For 12 films that contain nitrogen, work function and density of states near the Fermi level were calculated with r2SCAN, using the unnamed plane-wave code. All geometries come from an earlier relaxation with PBE.

```
crystal          crystal structure                    film  work function (eV)  DOS within 0.2 eV of the Fermi level (states/eV per atom)
Zr2Hf2N3(11-20)                R3m                   4.8 Å                3.33                                                      0.719
TaW2MoN4(11-20)               P3m1                   7.2 Å                4.39                                                      0.550
VRuN(100)                    I-4m2                   4.0 Å                4.22                                                      0.839
HfTiCN(11-20)                  R3m                   4.7 Å                3.46                                                      0.307
Ta5W2N7(11-20)                   –  10 Å, W at the surface                4.88                                                      0.398
TaWN2(100)                    Imm2                   5.8 Å                4.62                                                      0.590
Hf4C3N(11-20)                 R-3m                   8.2 Å                3.52                                                      0.255
TaNbCN(11-20)                  R3m                   9.5 Å                3.77                                                      0.436
MoN(10-10)                P6_3/mmc                   9.9 Å                4.82                                                      0.478
TaN(11-20)                       –  7 Å, Ta at the surface                4.57                                                      0.496
ZrTiInN(11-20)               P-6m2                   4.8 Å                3.63                                                      0.481
WMoN2(100)                    Imm2                   4.3 Å                4.25                                                      0.657
```

Between the density of states near the Fermi level and the work function of these crystals no clear connection appears. 3 crystals here contain carbon. Their density of states near the Fermi level averages 0.333 states/eV per atom, against 0.579 states/eV per atom for the others.